We calculated the defect formation energy and density of states near the Fermi level of 15 point defects in crystals that contain nitrogen with PBEsol, using VASP, and collected the results in the table below.

| crystal | crystal structure | defect | defect formation energy (eV) | DOS within 0.4 eV of the Fermi level (states/eV per atom) |
|---|---|---|---|---|
| Ta3WN4 | P-6m2 | Ta-on-W antisite, cell of 32 atoms | −2.56 | 0.217 |
| ZrHf6InN8 | Fm-3m | Zr-on-Hf antisite, cell of 32 atoms | −0.03 | 0.302 |
| AlGaPN | Pmm2 | Al interstitial, cell of 33 atoms | 1.66 | 0.111 |
| HfVN2 | P-6m2 | N interstitial, +2.4% biaxial strain in the (0001) plane, cell of 37 atoms | 2.39 | 0.510 |
| Ti3CN2 | P-3m1 | B interstitial, cell of 25 atoms | 2.85 | 0.336 |
| Zr2Hf3N5 | Immm | N vacancy (site 2 of 3), cell of 29 atoms | 3.54 | 0.305 |
| Hf5CN4 | I4/m | Hf vacancy (next to 2 C and 4 N), cell of 29 atoms | 3.82 | 0.225 |
| ZrTiN2 | P4/mmm | B interstitial, cell of 33 atoms | 4.02 | 0.374 |
| ZrHf3Ti2N6 | P2/m | C interstitial, cell of 25 atoms | 4.09 | 0.318 |
| WMoN2 | P6_3/mmc | B interstitial, cell of 33 atoms | 4.24 | 0.360 |
| Th2SbN2 | I4/mmm | Th interstitial, −2% biaxial strain in the (001) plane, cell of 26 atoms | 4.73 | 0.246 |
| ZrNbCN | P3m1 | Zr vacancy, cell of 35 atoms | 5.27 | 0.320 |
| HfTi2CN2 | P-3m1 | Ti vacancy, cell of 23 atoms | 5.36 | 0.185 |
| Ti4CN3 | P4/mmm | Ti vacancy (next to 4 C and 2 N), cell of 31 atoms | 6.13 | 0.310 |
| Hf2Ti3C2N3 | R3m | Ti vacancy (site 3 of 3), cell of 39 atoms | 6.37 | 0.275 |

The calculations placed the N interstitial in HfVN2 at the top of the range in density of states near the Fermi level, with 0.510 states/eV per atom, and the Al interstitial in AlGaPN at the bottom, with 0.111 states/eV per atom. The density of states near the Fermi level and the defect formation energy did not follow each other in any evident way. The defects considered carried no charge, and their energies were given relative to the pure elements with which atoms were exchanged.